Crystals of the CsCl type that contain cobalt: Debye temperature, net spin moment per atom and elastic constant C12

For 6 crystals of the CsCl type that contain cobalt, the Debye temperature, net spin moment per atom and elastic constant C12 listed here were obtained from calculations with r2SCAN, carried out in VASP 6.6.1.

| crystal | elastic Debye temperature (K) | net moment per atom (μB) | C12 (GPa) |
|---|---|---|---|
| FeCo | 549.2 | 2.411 | 144.81 |
| MnCo | 544.2 | 2.031 | 144.57 |
| CoSn | 173.7 | 0.498 | 96.67 |
| HfCo | 345.0 | 0.489 | 93.22 |
| CoSi | 539.8 | 0.460 | 172.80 |
| TiCo | 507.3 | 0.446 | 104.00 |

At the upper end of the range in Debye temperature stands FeCo, with 549.2 K. At the lower end stands CoSn, with 173.7 K. A tendency is apparent: the elastic constant C12 is mostly higher in those crystals where the Debye temperature is higher. An exception is found in FeCo and CoSi. The Debye temperature of FeCo is higher (549.2 K against 539.8 K), but its elastic constant C12, at 144.81 GPa, is lower than that of CoSi, at 172.80 GPa.